Crystals of two elements compared by density and volume per atom

Here are 9 crystals of two elements, with their density and volume per atom as calculated with optPBE-vdW using VASP. The column for mean atomic mass is the exception here: it is read off the formula, not computed.

| crystal | density (g/cm³) | mean atomic mass (u) | volume per atom (Å³) |
|---|---|---|---|
| ZnS (P6_3mc) | 4.0 | 48.72 | 20.5 |
| Al2O3 (R-3c) | 3.9 | 20.39 | 8.8 |
| FeI2 (CdI2 type) | 5.3 | 103.21 | 32.4 |
| BeTe (zinc blende) | 4.9 | 68.31 | 23.1 |
| NbIr (P4/mmm) | 14.6 | 142.56 | 16.2 |
| Al2O3 (R-3) | 3.7 | 20.39 | 9.2 |
| AlRu (CsCl type) | 7.8 | 64.03 | 13.6 |
| Mg3Sb2 (P-3m1) | 3.9 | 63.29 | 26.8 |
| TiO2 (P4_2/mnm) | 4.1 | 26.62 | 10.7 |

By and large, the higher the density, the higher the mean atomic mass. TiO2 and Mg3Sb2 go against this tendency. TiO2 has the higher density (4.1 g/cm³ against 3.9 g/cm³), yet its mean atomic mass is lower than that of Mg3Sb2: 26.62 u compared with 63.29 u. Why would Mg3Sb2 be less dense than TiO2 when its atoms are heavier? Its volume per atom is 26.8 Å³, against 10.7 Å³ for TiO2, and that accounts for the difference. Looking at density alone, NbIr leads with 14.6 g/cm³, and Al2O3 (R-3) trails with 3.7 g/cm³.